Calculations with LDA (VWN) in FLEUR gave the densities of states near the Fermi level of the 8 crystals of four elements in this table. Before these calculations, the crystal structures were relaxed with PBE+D3(BJ). The mean atomic mass follows directly from the formula and is not a calculated value.

| crystal | DOS within 0.2 eV of the Fermi level (states/eV per atom) | mean atomic mass (u) |
|---|---|---|
| TiWSe2S2 (P-6m2) | 0.24 | 75.63 |
| MoSnSe2S2 (P3m1) | 0.26 | 72.79 |
| Hf2TeSe2S (P3m1) | 0.21 | 112.43 |
| NbWSeS3 (P3m1) | 0.46 | 75.32 |
| ReWSe3S (P3m1) | 0.46 | 106.50 |
| NbSnSeS3 (P3m1) | 0.53 | 64.46 |
| VWAs2Cl2 (P-6m2) | 0.62 | 75.92 |
| ScTaTe2Se2 (P3m1) | 0.66 | 106.51 |

Here the mean atomic mass does not follow the density of states near the Fermi level in any clear pattern. The highest density of states near the Fermi level belongs to ScTaTe2Se2, at 0.66 states/eV per atom, and the lowest density of states near the Fermi level to Hf2TeSe2S, at 0.21 states/eV per atom.